Results for crystals of space group Cm: density, Young's modulus and Debye temperature

For 12 crystals of space group Cm, the density, Young's modulus and Debye temperature were calculated with PET-MAD-S 1.6 using UPET 0.3.1, and the table gives the results.

```
crystal	density (g/cm³)	Young's modulus (GPa)	elastic Debye temperature (K)
PtGe4Te3Se2	7.107	33.6	152
Mg2Cd4Te5S	4.952	39.0	180
GeSnTeS	5.258	37.1	184
Mg2ZnCdTe4	4.684	40.4	188
VGaSb4S10	3.873	34.8	214
GaInB2Sb4	5.901	92.3	285
Al3In2Sb2P3	4.147	80.1	308
ScHfVW2Mo	11.511	186.8	318
NbMoAs4	7.599	195.7	409
TaNbAsP	9.461	249.4	421
TaWO3	12.310	289.3	450
Nb2AsP	7.227	239.4	470
```

At 12.310 g/cm³, the density of TaWO3 is the highest in the set, and at 3.873 g/cm³, that of VGaSb4S10 is the lowest. Where the Young's modulus is higher, the density is usually higher too. Compare Al3In2Sb2P3 with PtGe4Te3Se2: the Young's modulus is 80.1 GPa against 33.6 GPa, while the density is 4.147 g/cm³ against 7.107 g/cm³, so Al3In2Sb2P3 has the lower density despite the higher Young's modulus.